### Silicon vacancies: outward shift of the neighbours, density of states near the Fermi level and maximum shift of a host atom

Here we compare 14 silicon vacancies. For each, the table gives the outward shift of the neighbours, density of states near the Fermi level and maximum shift of a host atom. These were calculated with PBEsol, using VASP 6.6.1.

```
crystal     crystal structure                                                      defect  mean outward shift of neighbours (Å)  DOS within 0.4 eV of the Fermi level (states/eV per atom)  max. shift of a host atom (Å)
Si2Pb                    P3m1                  Si vacancy (site 6 of 8), cell of 35 atoms                                 −0.74                                                       0.25                           0.74
Si6GeSn3                  R3m                  Si vacancy (site 5 of 6), cell of 29 atoms                                 −0.43                                                       0.23                           1.27
Si4GeC                   Imm2                  Si vacancy (site 1 of 4), cell of 29 atoms                                 −0.43                                                       0.07                           0.55
Si7C                    P-4m2                  Si vacancy (site 3 of 4), cell of 31 atoms                                 −0.38                                                       0.20                           0.40
LaMg4Si3               P4/mmm                  Si vacancy (9-fold site), cell of 31 atoms                                 −0.33                                                       0.35                           0.33
YSi2                   P6/mmm                                Si vacancy, cell of 23 atoms                                 −0.17                                                       0.46                           0.17
HfTi2NbSi8                 Pm                  Si vacancy (site 1 of 8), cell of 23 atoms                                 −0.07                                                       0.28                           0.37
TaW3Si8                P4/mmm   Si vacancy (next to 5 Si, 2 Ta and 3 W), cell of 23 atoms                                 −0.02                                                       0.37                           0.12
HfTi3Si4                   Pm                  Si vacancy (site 3 of 4), cell of 31 atoms                                 −0.01                                                       0.53                           0.12
MoSi2                  I4/mmm                                Si vacancy, cell of 26 atoms                                  0.01                                                       0.37                           0.10
PdPt3Si3Ge                 Pm  Si vacancy (next to 2 Pd, 4 Pt and 2 Si), cell of 31 atoms                                  0.01                                                       0.24                           0.13
MoSi3C4                  P3m1                  Si vacancy (site 3 of 3), cell of 31 atoms                                  0.17                                                       0.28                           0.21
WSi4C5                    R3m                  Si vacancy (site 2 of 4), cell of 39 atoms                                  0.21                                                       0.25                           0.24
Si6GeC3                    Cm                  Si vacancy (site 6 of 6), cell of 29 atoms                                  0.31                                                       0.18                           0.42
```

- Crystals with a higher density of states near the Fermi level mostly have a smaller maximum shift of a host atom. This is a tendency, not a strict rule.
- The Si vacancy in LaMg4Si3 and the Si vacancy in PdPt3Si3Ge do not fit the tendency. The Si vacancy in LaMg4Si3 has a higher density of states near the Fermi level (0.35 states/eV per atom, against 0.24 states/eV per atom for the Si vacancy in PdPt3Si3Ge). Its maximum shift of a host atom is larger all the same (0.33 Å, against 0.13 Å).
- Split the table into two groups. The 4 crystals that contain germanium average 0.59 Å in maximum shift of a host atom. The rest average 0.28 Å.